For 14 films with (010) faces, the ionisation energy and surface energy were calculated with PBEsol using VASP, and the results are given below.

| crystal | crystal structure | film | ionisation energy (eV) | surface energy (J/m²) |
|---|---|---|---|---|
| SnO2(010) | Pbca | 14.5 Å | 8.157 | 1.401 |
| SnSiO4(010) | P2_12_12 | 9.8 Å | 7.141 | 1.077 |
| NbVO5(010) | Cm | 5.5 Å | 6.546 | 0.545 |
| LiC(010) | Immm | 12.1 Å | 6.221 | 0.938 |
| Si2GeN4(010) | P2_1/m | 4.4 Å | 5.973 | 2.745 |
| Al2Se3(010) | Cc | 6.7 Å | 5.802 | 0.054 |
| Ga2Se3(010) | Cc | 5.8 Å | 5.515 | 0.386 |
| Al3As2P(010) | Cc | 6.0 Å | 5.371 | 0.942 |
| Zn3Hg2SeS4(010) | Imm2 | 5.9 Å | 5.357 | 0.406 |
| Al5InAs6(010) | Cm | 12.2 Å | 5.292 | 0.805 |
| ZnHg3Te2Se2(010) | Cm | 4.4 Å | 5.250 | 0.164 |
| AlGaInAs3(010) | Imm2 | 4.1 Å | 5.231 | 0.556 |
| HfGeN2O(010) | Cc | 12.3 Å | 4.874 | 1.454 |
| Al4GaSb5(010) | Imm2 | 10.9 Å | 4.769 | 0.635 |

The data give no sign of a clear connection between ionisation energy and surface energy. Of all entries, Si2GeN4(010) has the highest surface energy, 2.745 J/m², and Al2Se3(010) the lowest, 0.054 J/m². For the 4 crystals that contain selenium, the mean surface energy comes to 0.253 J/m². The remaining crystals average 1.110 J/m².